The table lists the density, formation energy and volume per atom of 10 crystals that contain yttrium, calculated with SevenNet-0 in SevenNet.

<table>
<tr><th>crystal</th><th>density (g/cm³)</th><th>formation energy (eV/atom)</th><th>volume per atom (Å³)</th></tr>
<tr><td>Cs2YAuCl6 (Fm-3m)</td><td>3.96</td><td>-1.8069</td><td>32.080</td></tr>
<tr><td>LuYSn6 (P4/mmm)</td><td>7.75</td><td>-0.3975</td><td>26.143</td></tr>
<tr><td>LaY3Te4O4 (C2)</td><td>6.20</td><td>-2.3968</td><td>21.886</td></tr>
<tr><td>TbY2ClO4 (P4/mmm)</td><td>5.25</td><td>-3.2770</td><td>17.253</td></tr>
<tr><td>LaYSc2O6 (R3)</td><td>4.62</td><td>-3.4320</td><td>14.868</td></tr>
<tr><td>Y2O3 (P-3m1)</td><td>5.39</td><td>-3.5194</td><td>13.915</td></tr>
<tr><td>KYCuO3 (Imm2)</td><td>4.78</td><td>-1.8880</td><td>13.874</td></tr>
<tr><td>Y2Si2O7 (P2_1/m)</td><td>3.93</td><td>-3.2609</td><td>13.296</td></tr>
<tr><td>YSc2In2N5 (R3m)</td><td>6.24</td><td>-1.0094</td><td>12.737</td></tr>
<tr><td>Y2Ge2O7 (Fd-3m)</td><td>5.71</td><td>-2.6315</td><td>11.492</td></tr>
</table>

No consistent trend connects the volume per atom with the formation energy here.